The table lists the formation energy and mean nearest-neighbour distance of 9 crystals that contain selenium, calculated with PET-OMat-S in UPET 0.3.1.

| crystal | structure | formation energy (eV/atom) | mean nearest-neighbour distance (Å) |
|---|---|---|---|
| Au2GePbSe4 | I-4 | −0.135 | 2.56 |
| Ge2TeSe | Cm | −0.153 | 2.72 |
| Tl2SeS | Ima2 | −0.251 | 2.85 |
| InCdAgSiSe4 | I-4 | −0.256 | 2.66 |
| Sn3TeSe2 | I4/mmm | −0.374 | 3.02 |
| Ga2Tl2Te3Se | Cmmm | −0.424 | 2.81 |
| Al2Se3 | P6_1 | −0.841 | 2.41 |
| HfSiSe | P4/nmm | −0.990 | 2.68 |
| Mg5CdSe6 | Cm | −1.147 | 2.60 |

The highest formation energy in the table belongs to Au2GePbSe4, at −0.135 eV/atom, and the lowest formation energy to Mg5CdSe6, at −1.147 eV/atom. In this table, the formation energy and the mean nearest-neighbour distance show no clear relation.